Computed maximum zone-centre phonon frequency without LO shift and elastic constant C11 of crystals that contain carbon

We calculated the maximum zone-centre phonon frequency without LO shift and elastic constant C11 of 9 crystals that contain carbon with SevenNet-l3i5, using SevenNet, and collected the results in the table below.

```
crystal,"max. phonon at Γ, no LO shift (cm⁻¹)",C11 (GPa)
Tl2CO (P3m1),451.5,109.68
ScNbC2 (R-3m),650.9,410.11
TiMo2C3 (P-6m2),727.9,501.99
ZrNbC (P3m1),521.7,273.52
V4CN3 (Pm-3m),525.8,560.04
Zr3Hf2CN4 (R-3m),580.6,419.12
BaNa4CS (P-6m2),270.6,1.56
Hf2Ta3C5 (R-3m),664.8,492.58
Zr5CN4 (I4/mmm),518.2,404.89
```

The highest elastic constant C11 in the table belongs to V4CN3 (560.04 GPa), and the lowest to BaNa4CS (1.56 GPa). As a rule of thumb for this table, the higher the elastic constant C11, the higher the maximum zone-centre phonon frequency without LO shift, although the trend is not strict. For V4CN3 against ScNbC2 it works the other way: the higher elastic constant C11 belongs to V4CN3 (560.04 GPa against 410.11 GPa), but the maximum zone-centre phonon frequency without LO shift of V4CN3 is lower (525.8 cm⁻¹ against 650.9 cm⁻¹).